## Calculated values: band gaps of crystals that contain tellurium

The table below lists band gaps for 10 crystals that contain tellurium, calculated with HSE06 in the unnamed code. All calculations use structures relaxed previously with PBE+D3(BJ). Note on the mass column: it is determined by the formula and involves no calculation.

```
crystal,structure,band gap (eV),mean atomic mass (u)
W2Te3Se,P3m1,1.0,138.2
Bi2TeSeS,R3m,1.3,131.3
BiAsTe2Se,R3m,0.2,123.6
ScBiTe2Se,R3m,0.8,117.6
Mo2Te3Se,P3m1,0.9,108.9
Zr2Te3Se,P3m1,0.0,107.4
Sb2TeSeS,R3m,0.8,96.4
Ti2Te3Se,P3m1,0.0,92.9
Sc2TeSe,P3m1,0.0,74.1
Ge2TeSeS2,P3m1,0.0,69.3
```

- With mean atomic mass at 108.9 u and 107.4 u, Mo2Te3Se and Zr2Te3Se are almost equal there, yet their band gap differs: 0.9 eV against 0.0 eV.
- As a rule, mean atomic mass and band gap go up together here: a higher mean atomic mass mostly comes with a larger band gap.
- The tendency breaks for BiAsTe2Se and Mo2Te3Se. Although the mean atomic mass of BiAsTe2Se (123.6 u) is higher than that of Mo2Te3Se (108.9 u), the band gap of BiAsTe2Se (0.2 eV) is smaller than that of Mo2Te3Se (0.9 eV).